We calculated the elastic constant C13, formation energy and elastic constant C33 of 8 crystals of space group P4mm. The method was PBEsol. The program was VASP. The results are collected in the table below.

| crystal | C13 (GPa) | formation energy (eV/atom) | C33 (GPa) |
|---|---|---|---|
| Ti2CuAu | 126 | -0.321 | 228.3 |
| BaPd2SbP | 41 | -0.750 | 71.3 |
| Pt2SiGe | 134 | -0.532 | 383.5 |
| Al3NiRhRu | 129 | -0.828 | 353.8 |
| TiAlNiRu | 125 | -0.668 | 345.8 |
| NbAlRhRu | 194 | -0.622 | 307.6 |
| BaTiS3 | 46 | -1.688 | 84.6 |
| TaAlCoIr | 183 | -0.602 | 358.9 |

- A pattern appears when we sort by elastic constant C33. As the elastic constant C33 becomes higher, the elastic constant C13 mostly becomes higher. Some crystals may break the pattern.
- Be careful with this trend. For Pt2SiGe, the elastic constant C33 is 383.5 GPa and the elastic constant C13 is 134 GPa. For NbAlRhRu, the elastic constant C33 is 307.6 GPa and the elastic constant C13 is 194 GPa. Here the higher elastic constant C33 comes with an elastic constant C13 that is lower.
- Now split the table into two groups. 4 crystals contain aluminium. Their mean elastic constant C33 is 341.5 GPa. The remaining crystals have a mean elastic constant C33 of 191.9 GPa.